The Poisson's ratio, elastic constant C11 and maximum zone-centre phonon frequency without LO shift reported here for 6 crystals of four elements are calculated values. I obtained them with PBE, as implemented in VASP, and list them in the table.

| crystal | structure | Poisson's ratio | C11 (GPa) | max. phonon at Γ, no LO shift (cm⁻¹) |
|---|---|---|---|---|
| K2Na2PBr | P4mm | 0.29 | 34 | 239 |
| Zn2Hg2SeS3 | P3m1 | 0.34 | 81 | 310 |
| BaPbSO6 | F-43m | 0.36 | 151 | 723 |
| NaTi2BiO6 | P4mm | 0.34 | 197 | 769 |
| ZnRhIrGe | F-43m | 0.40 | 239 | 204 |
| CaTiSO2 | P4/mmm | 0.25 | 308 | 420 |

The maximum zone-centre phonon frequencies without LO shift and elastic constants C11 in the table do not vary together in any evident manner. Of the crystals in the table, CaTiSO2 has the highest elastic constant C11, 308 GPa, and K2Na2PBr has the lowest, 34 GPa.